### Point defects in crystals that contain yttrium: change in volume per atom and distance to the site's neighbours

The change in volume per atom and distance to the site's neighbours given here for 13 point defects in crystals that contain yttrium are computed values. They come from PBE calculations carried out with VASP 6.6.1.

<table>
<tr><th>crystal</th><th>crystal structure</th><th>defect</th><th>change in volume (%)</th><th>mean distance to neighbours (Å)</th></tr>
<tr><td>YNi2Si2</td><td>I4/mmm</td><td>25% Cu</td><td>1.21</td><td>2.36</td></tr>
<tr><td>YAl2BiO6</td><td>R32</td><td>Sr-doped, cell of 40 atoms</td><td>0.68</td><td>2.43</td></tr>
<tr><td>YAlGa4N6</td><td>P3m1</td><td>5.56% C</td><td>0.63</td><td>2.00</td></tr>
<tr><td>YAgO2</td><td>P6_3/mmc</td><td>Hg-doped, +1.2% biaxial strain in the (0001) plane, cell of 32 atoms</td><td>1.18</td><td>2.27</td></tr>
<tr><td>Y2TaNbO8</td><td>C2</td><td>Lu-doped, cell of 24 atoms</td><td>-1.18</td><td>2.34</td></tr>
<tr><td>YSc4N5</td><td>Immm</td><td>Zr-doped, cell of 30 atoms</td><td>0.14</td><td>2.27</td></tr>
<tr><td>Y4AsClO4</td><td>P2/m</td><td>25% N</td><td>2.97</td><td>2.25</td></tr>
<tr><td>YZn5</td><td>P6/mmm</td><td>16.7% Lu</td><td>-0.40</td><td>3.27</td></tr>
<tr><td>YAl2N3</td><td>P-3m1</td><td>Zr-doped, cell of 24 atoms</td><td>3.09</td><td>2.21</td></tr>
<tr><td>Y3Sc4N7</td><td>R3m</td><td>14.3% C</td><td>1.58</td><td>2.43</td></tr>
<tr><td>CsY2AsC</td><td>P4mm</td><td>8.33% Ca, +1% biaxial strain in the (001) plane</td><td>0.00</td><td>2.64</td></tr>
<tr><td>YHSe</td><td>P-6m2</td><td>Zr-doped, +0.5% biaxial strain in the (0001) plane, cell of 24 atoms</td><td>-1.15</td><td>2.07</td></tr>
<tr><td>LaYO3</td><td>P3m1</td><td>25% Ti, −1.2% biaxial strain in the (0001) plane</td><td>1.06</td><td>1.90</td></tr>
</table>

Within this set, the distance to the site's neighbours does not follow the change in volume per atom in any evident way. The distance to the site's neighbours of YZn5 with 16.7% Lu is the largest in this set, at 3.27 Å. At the other end, LaYO3 with 25% Ti has a distance to the site's neighbours of 1.90 Å.